## Computed volumes per atom of crystals of space group P2_1/c

We calculated the volumes per atom of 11 crystals of space group P2_1/c with SevenNet-0. The runs were done in SevenNet 0.13.0. The table below collects the results. The mean atomic mass is not a computed result. It follows directly from the chemical formula.

| crystal | mean atomic mass (u) | volume per atom (Å³) |
|---|---|---|
| CsBSe3 | 76.1 | 31.24 |
| HfO2 | 70.2 | 11.63 |
| NaSb | 72.4 | 30.58 |
| Y2Si2O7 | 31.5 | 13.30 |
| ZrO2 | 41.1 | 12.22 |
| Al9Co2 | 32.8 | 15.04 |
| Pd7Se2 | 100.3 | 16.25 |
| Li3CuF6 | 19.8 | 10.03 |
| TiO2 | 26.6 | 9.92 |
| ZrSnO4 | 45.7 | 13.01 |
| YTaO4 | 55.6 | 12.83 |

CsBSe3 has the largest volume per atom in the table, at 31.24 Å³. TiO2 has the smallest, at 9.92 Å³. A higher mean atomic mass usually goes with a larger volume per atom in this set.

HfO2 and Y2Si2O7 form an exception. HfO2 leads in mean atomic mass, with 70.2 u against 31.5 u. Its volume per atom is smaller nonetheless, with 11.63 Å³ against 13.30 Å³. YTaO4 and Al9Co2 form one more exception. The higher mean atomic mass belongs to YTaO4 (55.6 u, compared with 32.8 u for Al9Co2). The volume per atom of YTaO4, at 12.83 Å³, is smaller than the 15.04 Å³ found for Al9Co2. Along the series TiO2 9.92 Å³, ZrO2 12.22 Å³, HfO2 11.63 Å³, one element moves down its group. The volume per atom does not change in one direction throughout. We separate the 6 crystals that contain oxygen from the rest. Their mean volume per atom is 12.15 Å³, against 20.63 Å³ for the others.